The table lists the effective electron mass, maximum zone-centre phonon frequency without LO shift, minimum optical phonon frequency and mean nearest-neighbour distance of 7 crystals that contain gallium, all calculated with PBEsol in VASP.

| crystal | structure | electron mass (mₑ) | max. phonon at Γ, no LO shift (cm⁻¹) | min. optical phonon at Γ (cm⁻¹) | mean nearest-neighbour distance (Å) |
|---|---|---|---|---|---|
| GaAl3N4 | Pm | 0.27 | 727 | 171 | 1.90 |
| AlGaO3 | R32 | 0.31 | 700 | 190 | 1.90 |
| MgScGaO4 | R3m | 0.41 | 662 | 119 | 1.97 |
| YGa2N3 | Immm | 0.12 | 594 | -253 | 2.12 |
| ScGaInN3 | P3m1 | 0.37 | 621 | 111 | 2.21 |
| AlGa4As2P3 | R3m | 0.10 | 439 | 47 | 2.37 |
| K2NaGaAs2 | Ibam | 0.12 | 225 | 73 | 2.86 |

Crystals with a higher maximum zone-centre phonon frequency without LO shift mostly have a smaller mean nearest-neighbour distance. ScGaInN3 and YGa2N3 go against this tendency. ScGaInN3 has the higher maximum zone-centre phonon frequency without LO shift (621 cm⁻¹ against 594 cm⁻¹), yet its mean nearest-neighbour distance, 2.21 Å, is larger than that of YGa2N3, 2.12 Å. A negative value in the phonon table marks an imaginary frequency. The structure with that frequency is not stable in this form.